**Calculated surface energy and band gap of films with (110) faces that contain phosphorus**

The table lists 8 films with (110) faces that contain phosphorus with their surface energy and band gap. All values were calculated with PBEsol in Quantum ESPRESSO.

```
crystal	crystal structure	film	surface energy (J/m²)	band gap (eV)
SnP(110)	I4mm	5.4 Å	0.479	0.000
WP2(110)	C2/m	11.6 Å	1.596	0.000
Ga2InP3(110)	Cmc2_1	3.9 Å	0.587	2.145
BP(110)	zinc blende	20.8 Å	2.228	0.256
Al2AsP(110)	Pmn2_1	3.4 Å	0.663	2.580
GaPO4(110)	C222_1	9.9 Å	0.794	3.944
Ga3AsP2(110)	Cmc2_1	7.6 Å	0.711	1.596
GaP(110)	zinc blende	3.9 Å	0.705	1.772
```

BP(110) has the highest surface energy in the table, 2.228 J/m². SnP(110) has the lowest, 0.479 J/m². The band gap does not follow the surface energy in any clear way here. Of the crystals in the table, 4 contain gallium. They average 0.699 J/m² in surface energy. The remaining crystals average 1.242 J/m².